Computed values of Debye temperature and lattice parameter a for crystals of space group P-43m that contain antimony

For this report, the Debye temperature and lattice parameter a of 10 crystals of space group P-43m that contain antimony were calculated with LDA using CP2K, and the results are collected in the following table.

| crystal | elastic Debye temperature (K) | a (Å) |
|---|---|---|
| B4SbAs3 | 622 | 4.849 |
| Al4SbAs3 | 363 | 5.750 |
| Ga4SbAs3 | 311 | 5.735 |
| Ga4Sb3P | 293 | 5.894 |
| Al3GaSb4 | 287 | 6.090 |
| In4SbP3 | 261 | 5.998 |
| Ga3InSb4 | 243 | 6.164 |
| In4SbAs3 | 229 | 6.153 |
| In4Sb3P | 217 | 6.307 |
| GaIn3Sb4 | 209 | 6.365 |

The two ends of the range of lattice parameter a are GaIn3Sb4, with the largest lattice parameter a of 6.365 Å, and B4SbAs3, with the smallest lattice parameter a of 4.849 Å. In most cases, the crystals with a larger lattice parameter a are the ones whose Debye temperature is lower, so the two properties tend to change in opposite directions. When Al4SbAs3 and Ga4SbAs3 are compared, the tendency is reversed: Al4SbAs3 has the larger lattice parameter a, 5.750 Å against 5.735 Å, yet its Debye temperature is higher, 363 K against 311 K. For the series B4SbAs3 4.849 Å, Al4SbAs3 5.750 Å, Ga4SbAs3 5.735 Å, In4SbAs3 6.153 Å, in which a single element moves down its group, the lattice parameter a changes irregularly rather than rising or falling throughout. A mean lattice parameter a of 6.197 Å is found for the 5 crystals that contain indium, against 5.664 Å for all the others.